**Point defects in crystals that contain iron compared by outward shift of the neighbours and maximum shift of a host atom**

The table lists the outward shift of the neighbours and maximum shift of a host atom of 6 point defects in crystals that contain iron, all calculated with EAM in LAMMPS 22 Jul 2025.

<table>
<tr><th>crystal</th><th>crystal structure</th><th>defect</th><th>mean outward shift of neighbours (Å)</th><th>max. shift of a host atom (Å)</th></tr>
<tr><td>FeCo8Ni3</td><td>P-31m</td><td>Co-on-Ni antisite (site 2 of 2), cell of 36 atoms</td><td>0.00</td><td>0.00</td></tr>
<tr><td>Fe3CoNi8</td><td>Cmmm</td><td>Co-on-Fe antisite (next to 2 Co and 10 Ni), cell of 24 atoms</td><td>0.00</td><td>0.01</td></tr>
<tr><td>FeNi</td><td>Fmmm</td><td>Ni-on-Fe antisite (next to 6 Fe and 6 Ni), cell of 32 atoms</td><td>0.00</td><td>0.03</td></tr>
<tr><td>FeNi6Pt</td><td>P4/mmm</td><td>Ni vacancy (next to 4 Fe and 8 Ni), cell of 31 atoms</td><td>-0.03</td><td>0.04</td></tr>
<tr><td>Fe7Co</td><td>Im-3m</td><td>Fe vacancy (next to 8 Fe), cell of 31 atoms</td><td>-0.05</td><td>0.05</td></tr>
<tr><td>Fe12PdPt3</td><td>I4/mmm</td><td>Pt vacancy (site 2 of 2), cell of 31 atoms</td><td>-0.04</td><td>0.06</td></tr>
</table>

A larger outward shift of the neighbours usually comes with a smaller maximum shift of a host atom here, with some exceptions. Compare the Pt vacancy in Fe12PdPt3 and the Fe vacancy in Fe7Co. The outward shift of the neighbours of the Pt vacancy in Fe12PdPt3 is larger (-0.04 Å against -0.05 Å), but its maximum shift of a host atom is larger (0.06 Å against 0.05 Å).